All values of volume per atom, maximum zone-centre phonon frequency without LO shift and elastic constant C13 in this table come from PET-OMat-S calculations performed with UPET on 8 crystals of space group I-4.

```
crystal    volume per atom (Å³)  max. phonon at Γ, no LO shift (cm⁻¹)  C13 (GPa)
HfGe5Pb4                  32.60                                204.83       34.5
In2HgS4                   27.15                                301.77       21.8
CdGe2SnP4                 24.21                                321.61       41.6
LiAlSn2P4                 23.39                                443.14       39.8
AlCuSiSe4                 23.26                                400.78       30.0
ZnSi2GeP4                 20.20                                457.41       46.9
Na4VO4                    18.02                                752.12       25.3
HfC5N8                     9.13                               1493.62       84.2
```

There is a general tendency for the maximum zone-centre phonon frequency without LO shift to be lower where the volume per atom is larger. An exception is LiAlSn2P4: its volume per atom (23.39 Å³) is larger than that of AlCuSiSe4 (23.26 Å³), yet its maximum zone-centre phonon frequency without LO shift, 443.14 cm⁻¹, is higher than that of AlCuSiSe4 (400.78 cm⁻¹). On average, crystals that contain germanium (3 of them) show a maximum zone-centre phonon frequency without LO shift of 327.95 cm⁻¹, and the others one of 678.29 cm⁻¹. The lowest maximum zone-centre phonon frequency without LO shift is found for HfGe5Pb4 (204.83 cm⁻¹), the highest maximum zone-centre phonon frequency without LO shift for HfC5N8 (1493.62 cm⁻¹).